# Silver-doped crystals: computed change in volume per atom and distance to the site's neighbours

The table lists change in volume per atom and distance to the site's neighbours for 10 silver-doped crystals, calculated at the EAM level with LAMMPS.

| crystal | crystal structure | defect | change in volume (%) | mean distance to neighbours (Å) |
|---|---|---|---|---|
| AuPt7 | Fm-3m | Ag-doped, cell of 32 atoms | 0.014 | 2.805 |
| Pd | fcc | Ag-doped, cell of 27 atoms | 0.449 | 2.769 |
| FePd3 | Cu3Au type | Ag-doped, cell of 32 atoms | 0.463 | 2.731 |
| FeCo | CsCl type | Ag-doped, cell of 32 atoms | 1.505 | 2.545 |
| Al | fcc | Ag-doped, cell of 27 atoms | 0.085 | 2.870 |
| Ni | fcc | Ag-doped, cell of 27 atoms | 2.394 | 2.553 |
| Au | hcp | Ag-doped, cell of 36 atoms | -0.096 | 2.898 |
| TaPd3 | I4/mmm | Ag-doped, cell of 36 atoms | 0.311 | 2.841 |
| AuPd | R-3m | Ag-doped, −0.5% biaxial strain in the (0001) plane, cell of 32 atoms | -0.073 | 2.826 |
| Mo | bcc | Ag-doped, cell of 32 atoms | 0.509 | 2.745 |

The distance to the site's neighbours ranges from 2.545 Å for Ag-doped FeCo to 2.898 Å for Ag-doped Au. In general, the change in volume per atom is smaller where the distance to the site's neighbours is larger.

Compare Ag-doped Al with Ag-doped AuPd: the distance to the site's neighbours is 2.870 Å against 2.826 Å, while the change in volume per atom is 0.085 % against -0.073 %, so the change in volume per atom of Ag-doped Al is larger despite its larger distance to the site's neighbours. The mean distance to the site's neighbours is 2.843 Å for the 3 crystals that contain gold and 2.722 Å for all others.